The table lists maximum shift of a host atom and outward shift of the neighbours for 9 silicon vacancies in crystals that contain tin, calculated with PBEsol in VASP.

| crystal | crystal structure | defect | max. shift of a host atom (Å) | mean outward shift of neighbours (Å) |
|---|---|---|---|---|
| Si2Sn | P3m1 | Si vacancy (next to 1 Si and 3 Sn), cell of 23 atoms | 0.42 | −0.4 |
| Si3Ge4Sn3 | R3m | Si vacancy (next to 1 Ge and 3 Si), cell of 29 atoms | 2.01 | −0.5 |
| Si5GeSnC5 | Cm | Si vacancy (site 4 of 5), cell of 35 atoms | 1.82 | 0.0 |
| Si3SnO8 | C2 | Si vacancy (site 2 of 2), cell of 23 atoms | 0.58 | −0.2 |
| Si4GeSn3 | P3m1 | Si vacancy (site 3 of 4), cell of 31 atoms | 1.97 | −0.6 |
| Si5Ge2SnC4 | Cm | Si vacancy (site 2 of 5), cell of 23 atoms | 1.88 | −0.5 |
| Si2GeSnO8 | Cmm2 | Si vacancy (site 2 of 2), cell of 23 atoms | 0.22 | 0.1 |
| Si5Sn | P3m1 | Si vacancy (site 4 of 5), cell of 23 atoms | 1.37 | −0.5 |
| Si7Sn | R3 | Si vacancy (next to 3 Si), cell of 31 atoms | 1.27 | 0.0 |

Broadly, a crystal with a larger maximum shift of a host atom has a smaller outward shift of the neighbours. Compared with the Si vacancy in Si2Sn, the Si vacancy in Si5GeSnC5 has a larger maximum shift of a host atom (1.82 Å, 0.42 Å) and still a larger outward shift of the neighbours (0.0 Å, −0.4 Å). With 0.1 Å, the Si vacancy in Si2GeSnO8 tops the table in outward shift of the neighbours. At the bottom is the Si vacancy in Si4GeSn3, with −0.6 Å.